This table covers 10 crystals of space group R3m that contain nitrogen. The mean nearest-neighbour distance, longitudinal speed of sound, elastic constant C11 and elastic constant C12 shown for each were computed with PET-MAD-S 1.6, and the runs were done in UPET.

| crystal | mean nearest-neighbour distance (Å) | longitudinal speed of sound (km/s) | C11 (GPa) | C12 (GPa) |
|---|---|---|---|---|
| Ga3In2As4N | 2.344 | 4.588 | 123 | 42 |
| InTlPN | 2.332 | 4.139 | 127 | 55 |
| Hf4TiC2N3 | 2.239 | 6.066 | 430 | 119 |
| ScInN2 | 2.120 | 6.217 | 223 | 103 |
| ScAl2GaN4 | 2.082 | 9.477 | 501 | 139 |
| ZrGe2N4 | 1.969 | 7.133 | 335 | 160 |
| AlAuN2 | 1.951 | 5.137 | 239 | 122 |
| AlGa4N5 | 1.929 | 7.876 | 382 | 116 |
| CdGeN2 | 1.924 | 5.487 | 184 | 78 |
| TiAlN2 | 1.920 | 9.369 | 354 | 118 |

Of all the crystals listed, ScAl2GaN4 has the highest elastic constant C11 (501 GPa) and Ga3In2As4N the lowest (123 GPa). There is a tendency for the longitudinal speed of sound and the elastic constant C11 to rise together, so a higher longitudinal speed of sound usually comes with a higher elastic constant C11. The trend does not hold for ZrGe2N4 and Hf4TiC2N3. With 7.133 km/s against 6.066 km/s, ZrGe2N4 has the higher longitudinal speed of sound, and still its elastic constant C11, at 335 GPa, is lower than that of Hf4TiC2N3, at 430 GPa.